**Work function, surface energy and density of states near the Fermi level of films with (11-20) faces that contain nitrogen**

We calculate the work function, surface energy and density of states near the Fermi level of 16 films with (11-20) faces that contain nitrogen with PBEsol in SIESTA 5.4.2, and the following table reports the results.

\begin{tabular}{lrrrrr}
\hline
crystal & crystal structure & film & work function (eV) & surface energy (J/m²) & DOS within 0.2 eV of the Fermi level (states/eV per atom) \\
\hline
W2MoN3(11-20) & P-6m2 & 7.1 Å & 4.4 & 2.35 & 0.566 \\
WN(11-20) & WC type & 7.1 Å & 4.3 & 2.34 & 0.631 \\
TaN(11-20) & WC type & 8.8 Å & 4.1 & 3.67 & 0.512 \\
WMoN(11-20) & R3m & 5.7 Å & 3.9 & 3.20 & 0.680 \\
TaNbCN(11-20) & R-3m & 6.3 Å & 3.7 & 3.11 & 0.543 \\
VMoN2(11-20) & P-6m2 & 6.9 Å & 3.7 & 2.93 & 0.548 \\
TaMoCN(11-20) & P3m1 & 7.3 Å & 3.6 & 3.15 & 0.389 \\
HfMoN2(11-20) & P-6m2 & 7.4 Å & 3.6 & 1.89 & 0.663 \\
Ti2CN(11-20) & R-3m & 4.5 Å & 3.6 & 3.77 & 0.416 \\
Nb2CN(11-20) & R-3m & 9.4 Å & 3.5 & 3.00 & 0.487 \\
ZrMoN2(11-20) & P-6m2 & 8.8 Å & 3.4 & 2.44 & 0.482 \\
TaWN2(11-20) & P3m1 & 4.5 Å & 3.4 & 1.68 & 0.366 \\
Hf2CN(11-20) & R-3m & 9.7 Å & 3.0 & 3.67 & 0.365 \\
ZrTiN2(11-20) & P-6m2 & 9.2 Å & 3.0 & 2.92 & 0.545 \\
ZrTiNbN3(11-20) & P3m1 & 7.7 Å & 2.8 & 2.88 & 0.478 \\
Ca2N(11-20) & R-3m & 8.9 Å & 1.2 & 1.08 & 0.246 \\
\hline
\end{tabular}

For the work function, W2MoN3(11-20) marks the upper end of the table at 4.4 eV, and Ca2N(11-20) marks the lower end at 1.2 eV. A larger work function tends to go with a higher density of states near the Fermi level in this table. Compare TaMoCN(11-20) with ZrTiN2(11-20). The work function of TaMoCN(11-20) is larger (3.6 eV against 3.0 eV), while its density of states near the Fermi level is lower (0.389 states/eV per atom against 0.545 states/eV per atom). If we separate the 4 crystals that contain tungsten from the rest, their mean work function is 4.0 eV, against 3.3 eV for the remainder.